Table of density and volume per atom for crystals of space group P4/mmm

Calculations with PBEsol in VASP gave the density and volume per atom of the 11 crystals of space group P4/mmm listed here. Unlike the other columns, the mean atomic mass was derived from the formula rather than calculated.

| crystal | density (g/cm³) | mean atomic mass (u) | volume per atom (Å³) |
|---|---|---|---|
| ZrTiCN | 6.2 | 41.3 | 11.12 |
| TiMoSi4 | 5.2 | 42.7 | 13.56 |
| AlNi6Cu | 8.5 | 55.3 | 10.75 |
| MgSn2PbO6 | 7.2 | 56.5 | 13.09 |
| Nb3SnPb2O9 | 8.1 | 63.7 | 13.10 |
| AlAg | 6.9 | 67.4 | 16.19 |
| ScPb2BiO6 | 9.0 | 76.4 | 14.17 |
| Ba3HfPb2O9 | 8.4 | 76.6 | 15.16 |
| Pb2BiAsO6 | 9.2 | 79.4 | 14.29 |
| Al4Ir15 | 18.1 | 157.4 | 14.42 |
| AuPt | 20.4 | 196.0 | 15.98 |

Of the crystals listed, AlAg had the largest volume per atom, 16.19 Å³, and AlNi6Cu had the smallest volume per atom, 10.75 Å³. The crystals with the higher mean atomic mass generally also had the larger volume per atom. The tendency did not hold for Pb2BiAsO6 and AlAg. With a higher mean atomic mass (79.4 u against 67.4 u), Pb2BiAsO6 nevertheless had the smaller volume per atom of the two (14.29 Å³ against 16.19 Å³). Calculations of this kind did not show whether all of these crystals can be made, and some of them exist only on paper.